This table gives the minimum direct gap, ionisation energy and electron affinity of 6 films that contain lead. Every value was computed with LAK using VASP. Before the calculations, each structure was relaxed with r2SCAN.

```
crystal	crystal structure	film	minimum direct gap (eV)	ionisation energy (eV)	electron affinity (eV)
Pb3TeSe2(001)	Immm	19.8 Å	0.733	4.6	3.85
PbS(001)	rock salt	8.9 Å	1.498	4.7	3.16
Cd2Pb3Se5(010)	C2/m	12.0 Å	1.569	4.8	3.33
HgPbS2(11-20)	R3m	8.2 Å	2.025	5.4	3.59
PbSO3(010)	P2_1/m	8.1 Å	2.924	6.3	3.45
PbHBrO(100)	Pnma	10.9 Å	3.596	6.9	3.45
```

PbHBrO(100) has the highest ionisation energy in the table, at 6.9 eV, and Pb3TeSe2(001) the lowest, at 4.6 eV. Without a single exception, the ranking by ionisation energy matches the ranking by minimum direct gap.